## Formation energies of crystals of space group Pm-3m

Using VASP at the RPA@r2SCAN level, the formation energies were computed for 8 crystals of space group Pm-3m, and the table below reports them. Structural relaxation was carried out earlier with r2SCAN, and the relaxed structures served as input for these calculations. While the other values are calculated, the mean atomic mass is simply obtained from the chemical formula.

```
crystal   mean atomic mass (u)  formation energy (eV/atom)
Al4PN3                    22.6                      -0.642
Hf3InN4                   88.3                      -1.163
Al3InSe4                  64.0                      -0.490
MgCu3O4                   34.9                      -1.175
Sc3AlO                    35.6                      -1.502
Sc3InO                    53.1                      -1.526
Ga4P3N                    48.2                       0.200
BaSr3O4                   58.0                      -2.934
```

In this table, formation energy and mean atomic mass show no clear relation to each other. Of the crystals in the table, Ga4P3N has the highest formation energy, at 0.200 eV/atom, and BaSr3O4 the lowest formation energy, at -2.934 eV/atom.